## Computed maximum atomic spin moment and gap between filled and empty levels for point defects in crystals that contain gallium

The 10 point defects in crystals that contain gallium in the table were treated with r2SCAN+D3(BJ)-ATM in the unnamed plane-wave code, and their maximum atomic spin moment and gap between filled and empty levels are given as calculated. Before these calculations, the geometries were relaxed with r2SCAN.

```
crystal     crystal structure                                                    defect  max. spin moment of an atom (μB)  gap between filled and empty levels (eV)
Al2Ga2GeO8               C2/m                              Ga vacancy, cell of 25 atoms                              0.72                                     0.588
Sc3GaO6                   R-3                              Ga vacancy, cell of 39 atoms                              0.39                                     0.000
AlGa3P2N2                  Cm                              Al vacancy, cell of 31 atoms                              0.31                                     0.258
Mg2GaCuSe4              I-42m                                 I-doped, cell of 40 atoms                              0.24                                     0.000
Ga2TeSe2               I4_1md                                Ge-doped, cell of 40 atoms                              0.21                                     0.353
Al3GaIn2N6               P3m1                                Ge-doped, cell of 36 atoms                              0.21                                     0.000
Sc2AlGaO6                  R3                                Zn-doped, cell of 40 atoms                              0.12                                     0.000
Al4GaP5                  Imm2       P vacancy (next to 3 Al and 1 Ga), cell of 29 atoms                              0.09                                     0.170
YScAlGaN4                  Pm  N vacancy (next to 2 Ga, 1 Sc and 1 Y), cell of 31 atoms                              0.07                                     0.314
GaInAsP                  Pmm2                              As vacancy, cell of 31 atoms                              0.07                                     0.000
```

Ranked by gap between filled and empty levels, the crystals show no orderly sequence in maximum atomic spin moment.